### Density, minimum direct gap and mean nearest-neighbour distance for a set of crystals that contain carbon

The table covers 7 crystals that contain carbon. Their density, minimum direct gap and mean nearest-neighbour distance were not measured but calculated, using PBE as implemented in VASP.

| crystal | structure | density (g/cm³) | minimum direct gap (eV) | mean nearest-neighbour distance (Å) |
|---|---|---|---|---|
| Cd4CF4 | I4/mmm | 7.00 | 1.6 | 2.3065 |
| CaCO3 | R3m | 2.78 | 4.4 | 1.5150 |
| MgB2C2 | P-3m1 | 3.11 | 2.9 | 1.7912 |
| SiC2N4 | Cc | 3.39 | 1.7 | 1.4509 |
| Na4ZrCO6 | C2 | 2.73 | 3.6 | 1.8316 |
| K2PdC2 | P-3m1 | 2.81 | 1.4 | 2.1275 |
| TaGaC2 | P6_3mc | 8.26 | 1.1 | 2.0326 |

The largest minimum direct gap in the table belonged to CaCO3 (4.4 eV), the smallest to TaGaC2 (1.1 eV). In most pairs of crystals, the one with the larger minimum direct gap had the lower density. SiC2N4 and K2PdC2 did not fit this. The minimum direct gap of SiC2N4 was larger (1.7 eV against 1.4 eV), but its density, 3.39 g/cm³, was higher than the 2.81 g/cm³ of K2PdC2.